The table lists the band gaps of 17 crystals that contain oxygen, calculated with LAK in VASP 6.6.1. Structural relaxation was done separately, with PBE, before these calculations. The column with the mean atomic mass follows from the formula alone.

```
crystal,mean atomic mass (u),band gap (eV)
Sr2TaSnO6 (Fm-3m),57.09,0.00
TaFeSn2O6 (P4/mmm),57.02,0.00
Sr2NbBiO6 (P4/mmm),57.31,0.00
LaFeSO2 (P4/mmm),51.76,0.00
BaSrTa2O6 (Amm2),68.28,0.00
HfPbSO2 (P4/mmm),89.95,2.13
Ce3HfO8 (P4/mmm),60.57,2.16
SrSnO3 (cubic perovskite),50.87,2.18
ZrTiPb2O6 (P4/mmm),64.95,2.19
KNa3Ta2Nb2O12 (P-4m2),42.39,2.46
Sr2HfTiO6 (P4/m),49.76,2.96
Mg3ZnO4 (Pm-3m),25.29,3.12
ZrSnO4 (I4_1/amd),45.66,3.19
Mg4GeSnO8 (P3m1),29.75,3.34
SrHfAl2O6 (Imm2),41.61,4.74
ZrHfO4 (I4_1/a),55.62,4.98
SrSO3 (P2_1/m),33.54,5.06
```

With nearly equal band gap, 2.13 eV for HfPbSO2 and 2.16 eV for Ce3HfO8, the two crystals still differ clearly in mean atomic mass, 89.95 u compared with 60.57 u. Crystals with a larger band gap mostly have a lower mean atomic mass. ZrTiPb2O6 does not follow this tendency: its band gap is larger than that of LaFeSO2 (2.19 eV compared with 0.00 eV), yet its mean atomic mass is higher (64.95 u compared with 51.76 u).